# Computed densities of crystals that contain copper

I ran r2SCAN calculations in the unnamed code for 15 crystals that contain copper, and the table gives the densities that came out of them. The mean atomic mass is not a result of the calculations. It follows from the formula.

| crystal | structure | mean atomic mass (u) | density (g/cm³) |
|---|---|---|---|
| CuO | WC type | 40 | 7.10 |
| ZnCu | Fd-3m | 64 | 8.58 |
| Ti2CuP3 | P-4m2 | 42 | 4.81 |
| Al2Cu | Fm-3m | 39 | 4.14 |
| YCu | CsCl type | 76 | 6.10 |
| GdCu2 | Imma | 95 | 8.77 |
| YCuSe3 | cubic perovskite | 78 | 5.92 |
| Ba2ScCuO4 | P4/mmm | 56 | 5.47 |
| CuF | NiAs type | 41 | 6.48 |
| CuO2 | fluorite | 32 | 5.66 |
| Al2Cu | antifluorite | 39 | 4.14 |
| ZnCu2 | CdI2 type | 64 | 8.77 |
| BeCu2SiS4 | I-42m | 37 | 3.66 |
| NbCu | rock salt | 78 | 7.88 |
| Cu2Pt | cubic Laves | 107 | 14.15 |

I find the highest density for Cu2Pt, 14.15 g/cm³, and the lowest for BeCu2SiS4, 3.66 g/cm³. On the whole, the mean atomic mass is higher where the density is higher, though not in every case. CuO and YCuSe3 go against this: with 7.10 g/cm³ against 5.92 g/cm³, CuO has the higher density, while its mean atomic mass (40 u) is lower than that of YCuSe3 (78 u). YCuSe3 is the less dense of the two although its atoms are heavier. The reason is that they take up more room, 21.86 Å³ per atom against 9.30 Å³ for CuO.